### Values of density of states near the Fermi level, density, formation energy and volume per atom in crystals of three elements

The table lists the density of states near the Fermi level, density, formation energy and volume per atom of 7 crystals of three elements, calculated with PBEsol in Quantum ESPRESSO.

| crystal | structure | DOS within 0.2 eV of the Fermi level (states/eV per atom) | density (g/cm³) | formation energy (eV/atom) | volume per atom (Å³) |
|---|---|---|---|---|---|
| TiAl2W5 | P-4m2 | 0.5 | 13.925 | −0.13 | 15.220 |
| Ta3VC4 | Pmmm | 0.4 | 12.712 | −0.61 | 10.480 |
| ScInAu2 | Heusler | 0.4 | 12.354 | −0.67 | 18.607 |
| CuPtSn2 | P-3m1 | 0.4 | 10.752 | −0.35 | 19.153 |
| Li2InPt | F-43m | 0.4 | 8.672 | −0.56 | 15.500 |
| Sc2ZnPb | P4/mmm | 0.6 | 7.337 | −0.37 | 20.509 |
| Ba3Al2Sn2 | Immm | 0.4 | 4.820 | −0.54 | 34.614 |

- Crystals with a higher density generally have a smaller volume per atom.
- One departure from the trend concerns TiAl2W5 and Ta3VC4. The density is 13.925 g/cm³ for TiAl2W5 and 12.712 g/cm³ for Ta3VC4, while the volume per atom is 15.220 Å³ and 10.480 Å³ respectively, so the volume per atom of TiAl2W5 is larger.
- Density is mean atomic mass divided by volume per atom, so the heavier atoms of TiAl2W5, at 127.63 u on average against 80.23 u for Ta3VC4, make it the denser of the two despite its larger volume per atom.
- The volume per atom ranges from 10.480 Å³ for Ta3VC4 to 34.614 Å³ for Ba3Al2Sn2.